Results for point defects in crystals that contain silver: change in volume per atom, maximum gap near the Fermi level, substitution energy and distance to the site's neighbours

The following table holds 9 point defects in crystals that contain silver together with their change in volume per atom, maximum gap near the Fermi level, substitution energy and distance to the site's neighbours, all calculated by me with PBEsol in the unnamed code.

<table>
<tr><th>crystal</th><th>crystal structure</th><th>defect</th><th>change in volume (%)</th><th>max. gap near the Fermi level (eV)</th><th>substitution energy (eV)</th><th>mean distance to neighbours (Å)</th></tr>
<tr><td>NaLiAg2Cl4</td><td>Pmm2</td><td>Pb-doped, cell of 32 atoms</td><td>3.86</td><td>1.6</td><td>3.02</td><td>2.971</td></tr>
<tr><td>Cs2AlAgCl6</td><td>Fm-3m</td><td>Ge-doped, cell of 40 atoms</td><td>1.11</td><td>2.1</td><td>2.85</td><td>2.504</td></tr>
<tr><td>TlAg2I3</td><td>Cmcm</td><td>Se-doped, cell of 24 atoms</td><td>-1.56</td><td>1.6</td><td>1.59</td><td>2.527</td></tr>
<tr><td>Al2CuAgTe4</td><td>I-4</td><td>Bi-doped, cell of 32 atoms</td><td>0.50</td><td>0.8</td><td>1.56</td><td>2.702</td></tr>
<tr><td>Ga2Ag2TeS3</td><td>C2</td><td>Br-doped, cell of 32 atoms</td><td>2.52</td><td>0.6</td><td>1.08</td><td>2.760</td></tr>
<tr><td>CdAg2SiS4</td><td>Pmn2_1</td><td>Se-doped, cell of 32 atoms</td><td>0.91</td><td>0.9</td><td>0.36</td><td>2.270</td></tr>
<tr><td>InAgS2</td><td>Fdd2</td><td>Zn-doped, −1% biaxial strain in the (110) plane, cell of 32 atoms</td><td>-0.14</td><td>0.2</td><td>-0.29</td><td>2.358</td></tr>
<tr><td>CuAg2PSe4</td><td>I-4</td><td>Si-doped, cell of 40 atoms</td><td>0.02</td><td>0.2</td><td>-1.01</td><td>2.299</td></tr>
<tr><td>Ag2O3</td><td>Fdd2</td><td>Pb-doped, cell of 30 atoms</td><td>1.60</td><td>0.4</td><td>-2.25</td><td>2.185</td></tr>
</table>

Crystals with a larger distance to the site's neighbours mostly have a higher substitution energy as well. Not every pair follows this. For Br-doped Ga2Ag2TeS3 the distance to the site's neighbours is 2.760 Å and for Ge-doped Cs2AlAgCl6 it is 2.504 Å, so Br-doped Ga2Ag2TeS3 has the larger distance to the site's neighbours, yet the substitution energy of Br-doped Ga2Ag2TeS3, 1.08 eV, is lower than that of Ge-doped Cs2AlAgCl6, 2.85 eV. Among these crystals, the distance to the site's neighbours of Pb-doped NaLiAg2Cl4 is largest, at 2.971 Å, while that of Pb-doped Ag2O3 is smallest, at 2.185 Å.

The defects are neutral, and their energies are for atoms exchanged with the pure elements.